Listed are 9 films with (110) faces with their surface energy, work function and mean nearest-neighbour distance, as calculated by PBEsol in VASP.

```
crystal       crystal structure    film  surface energy (J/m²)  work function (eV)  mean nearest-neighbour distance (Å)
TaC(110)            zinc blende   8.5 Å                  2.457                4.21                               2.0328
HfCo(110)             CsCl type   4.4 Å                  1.767                3.85                               2.4689
Nb2PtRu(110)             P4/mmm   4.0 Å                  2.585                4.44                               2.6078
ScN(110)              rock salt  11.1 Å                  2.969                3.18                               2.1565
AuPd(110)                P4/mmm   8.0 Å                  1.619                5.43                               2.7778
SnS(110)              rock salt  10.1 Å                  0.478                3.97                               2.7395
ZrHfC2(110)              P4/mmm   9.3 Å                  1.913                4.10                               2.2670
PbBi(110)                P4/mmm   4.9 Å                  0.336                3.55                               3.1925
NbAlNi2(110)            Heusler   6.3 Å                  2.200                4.36                               2.4862
```

The highest surface energy in the table is found for ScN(110) (2.969 J/m²), the lowest for PbBi(110) (0.336 J/m²). A larger mean nearest-neighbour distance mostly goes with a lower surface energy. An exception is seen for Nb2PtRu(110) and ZrHfC2(110): Nb2PtRu(110) has the larger mean nearest-neighbour distance of the two (2.6078 Å against 2.2670 Å), yet its surface energy is higher (2.585 J/m² against 1.913 J/m²). For AuPd(110) (2.7778 Å) and SnS(110) (2.7395 Å), the mean nearest-neighbour distance is nearly the same, whereas the surface energy is 1.619 J/m² for the former and 0.478 J/m² for the latter.